### Calculated maximum zone-centre phonon frequency without LO shift, minimum optical phonon frequency and density of crystals of space group Cmcm

The table lists the maximum zone-centre phonon frequency without LO shift, minimum optical phonon frequency and density of 11 crystals of space group Cmcm. All values were calculated with SevenNet-0 in SevenNet 0.13.0.

```
crystal    max. phonon at Γ, no LO shift (cm⁻¹)  min. optical phonon at Γ (cm⁻¹)  density (g/cm³)
ScSi                                        350                            76.29             3.34
TiWB3                                       708                            52.67             9.21
ZrGaH3                                     1441                          −228.30             5.33
ThNaCuS3                                    301                            39.94             5.00
NbB                                         582                           130.97             7.44
Hf3Pd2Si3                                   438                            49.92            10.31
Al3NiCuIr                                   357                           −54.58             8.10
CrBiO4                                      488                          −142.68             6.81
NdCN2F                                     2043                            84.95             5.20
CuAgS                                       276                            33.58             5.84
TiMoB3                                      784                            70.32             6.19
```

The density is highest for Hf3Pd2Si3, at 10.31 g/cm³. It is lowest for ScSi, at 3.34 g/cm³. In this set, the density does not follow the maximum zone-centre phonon frequency without LO shift in any clear way. The maximum zone-centre phonon frequency without LO shift of ScSi (350 cm⁻¹) is close to that of Al3NiCuIr (357 cm⁻¹). The density is not. It is 3.34 g/cm³ for ScSi and 8.10 g/cm³ for Al3NiCuIr.

In the table, a negative frequency stands for an imaginary one. An imaginary frequency means the structure is not stable in this form.